Young's modulus and lattice parameter c for a set of crystals of space group C222

The table lists the Young's modulus and lattice parameter c of 10 crystals of space group C222, calculated with PBEsol in VASP.

| crystal | Young's modulus (GPa) | c (Å) |
|---|---|---|
| ZrHf2O6 | 32.16 | 6.751 |
| Al6BiSbAs4 | 85.13 | 5.870 |
| Al6SbAs4P | 96.81 | 5.728 |
| Al4GaInP6 | 112.37 | 5.538 |
| Zr3TiO8 | 114.51 | 5.577 |
| ZrTi3O8 | 135.35 | 5.414 |
| HfSi2GeO8 | 194.30 | 5.182 |
| NbV2Si6 | 354.78 | 6.401 |
| WMo2Si6 | 386.37 | 6.579 |
| W2MoSi6 | 386.94 | 6.594 |

A clear trend of the Young's modulus with the lattice parameter c is not found for these crystals. Averaged over the 4 crystals that contain silicon, the Young's modulus is 330.60 GPa, compared with 96.06 GPa for the remaining crystals.